Calculated minimum direct gap and effective electron mass across crystals that contain oxygen

The minimum direct gap and effective electron mass of 11 crystals that contain oxygen fill the table below. None of these numbers is measured. GPAW computes them all with r2SCAN.

\begin{tabular}{lrr}
\hline
crystal & minimum direct gap (eV) & electron mass (mₑ) \\
\hline
Ta3VO10 (Pm) & 1.885 & 2.6 \\
NbAlSi2O8 (I-4m2) & 4.016 & 1.6 \\
HfWO5 (Pmm2) & 0.436 & 0.9 \\
Si3SnO8 (Fmm2) & 4.296 & 0.9 \\
Ba4Zr3TiO12 (P4/mmm) & 2.442 & 0.8 \\
Ba4Ti5PbO15 (P4/mmm) & 2.373 & 0.7 \\
Si2SnCO8 (C2) & 3.797 & 0.7 \\
SiCO4 (P321) & 6.644 & 0.6 \\
Pb2TeO5 (C2/m) & 2.198 & 0.6 \\
KBaZrNbO6 (F-43m) & 2.772 & 0.5 \\
In2CoAg3O6 (C2/m) & 1.337 & 0.4 \\
\hline
\end{tabular}

The effective electron masses scatter without a clear trend when we order the crystals by minimum direct gap. The 4 crystals that contain silicon have a mean minimum direct gap of 4.688 eV, while the others average 1.920 eV.